Calculated density and volume per atom for crystals that contain copper

This entry covers 9 crystals that contain copper. Their density and volume per atom come from PBE calculations run in VASP 6.6.1. Keep in mind that the mean atomic mass comes straight from the formula, not from the calculations.

| crystal | density (g/cm³) | volume per atom (Å³) | mean atomic mass (u) |
|---|---|---|---|
| LiCuCl3 (P6_3/mmc) | 2.7 | 21.97 | 35.37 |
| CuSi3 (Cu3Au type) | 4.4 | 14.04 | 36.95 |
| Al2Cu (C2/m) | 4.1 | 15.72 | 39.17 |
| Mn2Al2Cu (P4mm) | 4.9 | 15.55 | 45.48 |
| Mn2Al2Cu (P6/mmm) | 4.0 | 18.77 | 45.48 |
| InCu3O3 (R-3m) | 6.5 | 12.93 | 50.49 |
| TbCu2C (P4/mmm) | 8.1 | 15.27 | 74.51 |
| Cu2ZnSnSe4 (I-4) | 5.4 | 23.93 | 78.38 |
| YbCu2Te4 (I-42m) | 6.3 | 30.35 | 115.79 |

As a rule, the mean atomic mass and the density go up together here, though not in every case. It does not hold for Mn2Al2Cu (P6/mmm) and CuSi3. Here the crystal with the higher mean atomic mass, Mn2Al2Cu (P6/mmm) (45.48 u against 36.95 u), is also the one whose density is lower (4.0 g/cm³ against 4.4 g/cm³). Compared with CuSi3, Mn2Al2Cu (P6/mmm) has heavier atoms, yet it is less dense. That is because each of its atoms has more space, 18.77 Å³ against 14.04 Å³. Density is mean atomic mass over volume per atom, and here the volume term wins. Of all the crystals listed, TbCu2C comes out with the highest density (8.1 g/cm³), while LiCuCl3 has the lowest (2.7 g/cm³). Measured volumes are usually a bit smaller than those from PBE, so densities from PBE are usually a bit too low.